# Maximum gap near the Fermi level and maximum shift of a host atom for a set of point defects in crystals that contain oxygen

The table below lists maximum gap near the Fermi level and maximum shift of a host atom for 10 point defects in crystals that contain oxygen. All values were calculated at the PBEsol level with Quantum ESPRESSO.

```
crystal,crystal structure,defect,max. gap near the Fermi level (eV),max. shift of a host atom (Å)
ZrHf2TiO8,C2/m,"Zr-on-Hf antisite, cell of 36 atoms",2.55,0.013
La2SO2,C2/m,"S vacancy, +1.2% biaxial strain in the (10-10) plane, cell of 29 atoms",2.49,0.023
Hf4Ti2SiGeO16,P-4m2,"Ti-on-Hf antisite (site 1 of 3), cell of 24 atoms",2.44,0.052
LaYAl2O6,R32,"La-on-Y antisite, cell of 40 atoms",4.43,0.114
BaTiO3,Pm,"Ti vacancy, cell of 29 atoms",2.41,0.326
SiO2,Ima2,"O vacancy (site 3 of 3), cell of 35 atoms",5.32,0.343
MgCrO4,Cmcm,"O interstitial, cell of 37 atoms",1.86,0.360
Sc2O3,R-3c,"Sc interstitial, cell of 41 atoms",3.45,0.433
MgGa2O4,spinel,"O interstitial, cell of 29 atoms",2.40,0.678
LaYH6O6,P-6,"Li interstitial, cell of 29 atoms",2.76,1.321
```

In these data the maximum shift of a host atom is not a useful indicator of the maximum gap near the Fermi level. In this table the maximum gap near the Fermi level is largest for the O vacancy in SiO2 and smallest for the O interstitial in MgCrO4, with values of 5.32 eV and 1.86 eV.